This table gives the Poisson's ratio and Debye temperature of 10 crystals of 5 elements. The values come from PET-OMAD-S calculations run in UPET.

```
crystal	Poisson's ratio	elastic Debye temperature (K)
ScNbSiGeTe8 (Cm)	0.25	188
AlAgSiTe3Se (P1)	0.26	205
Cd2Ag4GeSnS8 (Pm)	0.38	208
Cu2HgSnSeS3 (Cm)	0.36	228
AlGa2InSbAs3 (Pmm2)	0.28	268
Al3Ga6InSb2P12 (C2)	0.31	316
Ba2AlGaSi2H2 (Cm)	0.20	347
TaNbWMoAs8 (Cm)	0.26	376
ZrHf3Si4Se2S2 (I4mm)	0.24	408
HfSi3GeSnN8 (Pm)	0.36	433
```

The largest value of the Poisson's ratio is 0.38, for Cd2Ag4GeSnS8. The smallest is 0.20, for Ba2AlGaSi2H2. The Poisson's ratio varies without a clear pattern when the crystals are compared by Debye temperature. AlAgSiTe3Se and Cd2Ag4GeSnS8 agree closely in Debye temperature, with 205 K and 208 K. They differ clearly in Poisson's ratio, with 0.26 and 0.38. Split the table by whether the crystals contain tin. The 3 that do have a mean Poisson's ratio of 0.37. The others average 0.26.

Calculations of this kind do not show whether all of these crystals can be made. Some of them exist only on paper.